The table lists 6 crystals of space group Pmm2 that contain platinum. For each one it gives the transverse speed of sound, Poisson's ratio and maximum zone-centre phonon frequency without LO shift. All values were calculated with PET-OMat-S in UPET.

```
crystal,transverse speed of sound (km/s),Poisson's ratio,"max. phonon at Γ, no LO shift (cm⁻¹)"
Fe3CoNi5Pt3,2.7,0.24,249.82
Fe2CoPt,2.4,0.29,256.40
MnFeNi4Pt2,2.7,0.28,260.35
Mn2Fe3Pt3,2.7,0.32,298.29
NbPtIrW5,2.3,0.34,309.81
CoPtSiGe,2.3,0.36,369.96
```

As a rule, a higher Poisson's ratio comes with a higher maximum zone-centre phonon frequency without LO shift. There may be exceptions. Not all crystals follow it. Fe2CoPt has a higher Poisson's ratio than MnFeNi4Pt2, 0.29 versus 0.28. Its maximum zone-centre phonon frequency without LO shift, however, is lower: 256.40 cm⁻¹ versus 260.35 cm⁻¹. The maximum zone-centre phonon frequency without LO shift is highest for CoPtSiGe (369.96 cm⁻¹) and lowest for Fe3CoNi5Pt3 (249.82 cm⁻¹).